This entry recorded the formation energy, density of states near the Fermi level and mean nearest-neighbour distance of 12 crystals that contain tantalum. All values were calculated at the PBE level with GPAW.

```
crystal            formation energy (eV/atom)  DOS within 0.2 eV of the Fermi level (states/eV per atom)  mean nearest-neighbour distance (Å)
Ta3SiGe4 (P-43m)                        0.878                                                        0.7                               2.4827
ScTaV4 (F-43m)                          0.113                                                        2.3                               2.7057
TiTaCuRu (F-43m)                       -0.182                                                        0.8                               2.7046
Ta4C5 (I4/m)                           -0.187                                                        0.4                               2.1657
TaInCoRu (P4mm)                        -0.190                                                        0.7                               2.6772
TaWCN (R3m)                            -0.332                                                        0.3                               2.1505
HfTiTa2Si4 (Pmm2)                      -0.345                                                        0.5                               2.6968
TaNi3 (Pmmn)                           -0.364                                                        0.6                               2.5363
TaAlCo2 (P4/mmm)                       -0.383                                                        0.7                               2.5314
HfTa2CrN4 (P3m1)                       -0.718                                                        0.5                               1.9795
TaN (WC type)                          -1.132                                                        0.0                               2.2369
TaO2 (rutile)                          -2.553                                                        0.4                               2.0278
```

Crystals with a larger mean nearest-neighbour distance tended to have a higher density of states near the Fermi level as well. An exception was TaN: its mean nearest-neighbour distance of 2.2369 Å was larger than the 1.9795 Å of HfTa2CrN4, yet its density of states near the Fermi level, 0.0 states/eV per atom, was lower than that of HfTa2CrN4, 0.5 states/eV per atom. The density of states near the Fermi level ranged from 0.0 states/eV per atom for TaN to 2.3 states/eV per atom for ScTaV4.